**Debye temperature, density and shear modulus for a set of crystals of space group C2 that contain sulfur**

Calculations with PET-OMat-S in UPET 0.3.1 give the Debye temperature, density and shear modulus for each of the 10 crystals of space group C2 that contain sulfur in the table.

```
crystal       elastic Debye temperature (K)  density (g/cm³)  shear modulus (GPa)
CdHg5S6                               127.8             6.91                  9.2
Cd2HgTeSeS                            166.6             5.96                 14.5
Ag2HgSnSe2S2                          174.8             5.79                 14.2
InTlCu2Se2S2                          218.2             5.76                 20.5
In2Cu2Te3S                            203.4             5.61                 19.5
In2CuAgSe2S2                          214.3             5.14                 18.1
InCuSeS                               230.4             5.09                 19.9
In2Cu2SeS3                            260.5             4.89                 23.9
SiGeSn2S8                             226.0             3.05                 13.1
SiGe2SnS8                             237.2             2.95                 13.4
```

The Debye temperature ranges from 127.8 K for CdHg5S6 to 260.5 K for In2Cu2SeS3. Crystals with a higher density tend to have a lower Debye temperature, though not without exception. Compare InTlCu2Se2S2 with In2Cu2Te3S: the density is higher for InTlCu2Se2S2 (5.76 g/cm³) than for In2Cu2Te3S (5.61 g/cm³), while the Debye temperature of InTlCu2Se2S2 (218.2 K) is higher than that of In2Cu2Te3S (203.4 K). This is an exception to the tendency. The 3 crystals that contain mercury have a mean Debye temperature of 156.4 K. For the others, the mean is 227.1 K.